Computed band gaps in crystals that contain barium

For 15 crystals that contain barium, we collect here the band gaps as obtained from LDA calculations carried out in SIESTA. The geometries were taken from an earlier relaxation with r2SCAN. Unlike the other columns, the mean atomic mass is fixed by the formula and needs no calculation. These results do not establish that each crystal can actually be made. Some of the structures considered exist only on paper.

```
crystal             mean atomic mass (u)  band gap (eV)
BaZrN2 (R-3m)                      64.14            0.0
BaCaHf2O6 (P4/mmm)                 63.04            3.5
Ba2CuO3 (Immm)                     64.37            0.0
Ba2CaZr3O9 (P-3m1)                 48.83            3.0
BaCuGe3 (I4mm)                     83.75            0.0
BaCaTi2O6 (P4/mmm)                 36.91            1.7
BaPd4O8 (R-3m)                     53.15            0.0
BaCaNb2O6 (P4/mmm)                 45.92            0.0
Ba2ZrGeO6 (Fm-3m)                  53.45            3.6
BaO2 (Pa-3)                        56.44            2.3
Ba2Bi (I4/mmm)                    161.21            0.0
BaCaZr2O6 (P4/mmm)                 45.59            3.1
Ba2HfO4 (I4/mmm)                   73.88            3.4
BaSrZrHfO6 (F-43m)                 59.07            3.3
BaNb2PbO6 (P4/mmm)                 62.63            0.0
```

There is no evident connection here between the mean atomic mass and the band gap. Although the mean atomic mass of BaCaNb2O6 (45.92 u) is close to that of BaCaZr2O6 (45.59 u), the band gap is quite different: 0.0 eV for BaCaNb2O6 against 3.1 eV for BaCaZr2O6. When one element is replaced by the next down its group of the periodic table, the band gap rises at each step: BaCaTi2O6 1.7 eV, BaCaZr2O6 3.1 eV, BaCaHf2O6 3.5 eV.